## Comparison of crystals of space group P4/mmm by calculated formation energy, mean nearest-neighbour distance, elastic constant C44 and transverse speed of sound

For 8 crystals of space group P4/mmm, the formation energy, mean nearest-neighbour distance, elastic constant C44 and transverse speed of sound were calculated with PBE using Quantum ESPRESSO, and the results are given in the table.

| crystal | formation energy (eV/atom) | mean nearest-neighbour distance (Å) | C44 (GPa) | transverse speed of sound (km/s) |
|---|---|---|---|---|
| YSc2GaN4 | −1.30 | 2.1399 | 127.0 | 4.8 |
| Al2RhIr | −1.00 | 2.6013 | 117.9 | 3.0 |
| Al2NiRu | −0.69 | 2.5601 | 107.1 | 3.8 |
| Y2PN | −1.37 | 2.6617 | 68.3 | 4.0 |
| CuGePF | −0.54 | 2.2317 | 28.8 | 2.9 |
| CuSnPF | −0.66 | 2.2602 | 20.4 | 2.6 |
| CuPbPF | −0.58 | 2.3009 | 17.6 | 2.0 |
| NaLaSbI | −1.18 | 3.2425 | 11.2 | 1.9 |

A broad positive relation between elastic constant C44 and transverse speed of sound is seen: the crystals with a higher elastic constant C44 mostly show a higher transverse speed of sound. The tendency does not hold for Al2RhIr and Y2PN. With an elastic constant C44 of 117.9 GPa, Al2RhIr exceeds Y2PN (68.3 GPa), but its transverse speed of sound, 3.0 km/s, is lower than that of Y2PN, 4.0 km/s.